Here we collect 6 crystals with the fluorite structure. For each, the lattice parameter a, minimum optical phonon frequency and Fermi velocity were calculated with HSE06, using the unnamed plane-wave code.

```
crystal  a (Å)  min. optical phonon at Γ (cm⁻¹)  mean Fermi velocity (×10⁵ m/s)
NiSi2    5.385                            313.9                           7.666
CoGe2    5.575                            182.3                           8.117
PtSi2    5.749                            262.2                           8.715
PdSi2    5.751                            250.9                           8.957
CoSi2    5.297                            340.7                           9.863
PtPb2    6.736                             94.3                          10.697
```

There is a general tendency for the lattice parameter a to be smaller in crystals whose minimum optical phonon frequency is higher. Compare PtSi2 with CoGe2. Although the minimum optical phonon frequency of PtSi2 (262.2 cm⁻¹) is higher than that of CoGe2 (182.3 cm⁻¹), the lattice parameter a of PtSi2 (5.749 Å) is larger than that of CoGe2 (5.575 Å). The highest minimum optical phonon frequency in the table belongs to CoSi2 (340.7 cm⁻¹). The lowest minimum optical phonon frequency belongs to PtPb2 (94.3 cm⁻¹). For NiSi2 313.9 cm⁻¹, PdSi2 250.9 cm⁻¹, PtSi2 262.2 cm⁻¹, which differ only in one element from the same group, there is no consistent rise or fall in the minimum optical phonon frequency.